**Minimum direct gap, ionisation energy and electron affinity computed for films with (11-20) faces**

VASP was used to calculate minimum direct gap, ionisation energy and electron affinity at the vdW-DF-cx level for 6 films with (11-20) faces, and the table reports the values obtained. Structures used in these calculations had been relaxed with PBE.

```
crystal            crystal structure    film  minimum direct gap (eV)  ionisation energy (eV)  electron affinity (eV)
LaYO3(11-20)                    P3m1   7.6 Å                      2.7                     4.3                   1.871
SrMgTeSe(11-20)                  R3m   8.7 Å                      1.8                     4.7                   2.918
AlGa2Sb2As(11-20)               P3m1   6.5 Å                      0.4                     4.9                   4.751
MgSnAs2(11-20)                   R3m   8.7 Å                      0.6                     5.2                   4.634
AlIn2P3(11-20)                  P3m1   8.2 Å                      1.5                     5.5                   4.067
BaGeF6(11-20)                   R-3m  11.2 Å                      5.5                     9.1                   3.532
```

The largest minimum direct gap in the table belongs to BaGeF6(11-20) (5.5 eV), the smallest to AlGa2Sb2As(11-20) (0.4 eV). A larger electron affinity is mostly accompanied by a smaller minimum direct gap. Compare BaGeF6(11-20) (electron affinity 3.532 eV, minimum direct gap 5.5 eV) with LaYO3(11-20) (electron affinity 1.871 eV, minimum direct gap 2.7 eV). Here the crystal with the larger electron affinity has the larger minimum direct gap.